### Band gap and ionisation energy of films that contain gallium

The table below lists the band gap and ionisation energy of 8 films that contain gallium, all calculated with PBE in CP2K.

```
crystal	crystal structure	film	band gap (eV)	ionisation energy (eV)
Ga2O3(0001)	R-3c	9.1 Å	2.57	6.80
ScAl2Ga3N6(10-10)	P31m	4.9 Å	1.67	5.68
GaInN2(100)	Pmn2_1	10.2 Å	0.77	5.50
AlGa2AsPN(010)	–	7 Å, As at the surface	1.74	5.43
AlGa4As5(010)	Cm	4.1 Å	1.66	5.18
GaAs(110)	zinc blende	18.3 Å	0.60	4.85
Ga2SbAs(11-20)	R3m	8.5 Å	0.78	4.63
LiGaTe2(11-20)	R3m	19.8 Å	0.16	4.57
```

The ionisation energy ranges from 4.57 eV for LiGaTe2(11-20) up to 6.80 eV for Ga2O3(0001). A higher ionisation energy mostly goes with a larger band gap here, although the trend is not strict. Not all crystals follow this pattern. The ionisation energy is higher for GaInN2(100) (5.50 eV) than for AlGa4As5(010) (5.18 eV), whereas the band gap of GaInN2(100) (0.77 eV) is smaller than that of AlGa4As5(010) (1.66 eV). GaInN2(100) and AlGa2AsPN(010) have nearly the same ionisation energy (5.50 eV and 5.43 eV), but their band gap differs clearly (0.77 eV against 1.74 eV).